**Computed band gaps of crystals of three elements**

For 7 crystals of three elements, the table gives the band gaps calculated with PBE in GPAW with local orbitals. Structures used here come from an earlier relaxation with LDA. The mean atomic mass is not a calculated result but follows from the formula.

| crystal | mean atomic mass (u) | band gap (eV) |
|---|---|---|
| ZrHfO4 (P2_1/c) | 55.6 | 3.6 |
| Si2N2O (Cmc2_1) | 20.0 | 5.4 |
| ZnHgS2 (P3m1) | 82.5 | 0.3 |
| Si3SnO8 (R3m) | 27.6 | 3.4 |
| SnPbTe2 (R-3m) | 145.3 | 0.3 |
| GaFe2As (P2_1) | 64.1 | 0.0 |
| SiSn2C (R3m) | 69.4 | 0.0 |

Of the crystals in the table, 3 contain oxygen. Their mean band gap is 4.1 eV, while the remaining ones average 0.1 eV. Crystals with a higher mean atomic mass mostly have a smaller band gap. One exception is ZnHgS2: its mean atomic mass is higher than that of GaFe2As (82.5 u against 64.1 u), yet its band gap is larger (0.3 eV against 0.0 eV). SnPbTe2 and SiSn2C also run against the trend. With 145.3 u against 69.4 u, SnPbTe2 has the higher mean atomic mass, but its band gap of 0.3 eV is larger than the 0.0 eV found for SiSn2C. Calculations at the PBE level usually give band gaps smaller than those measured.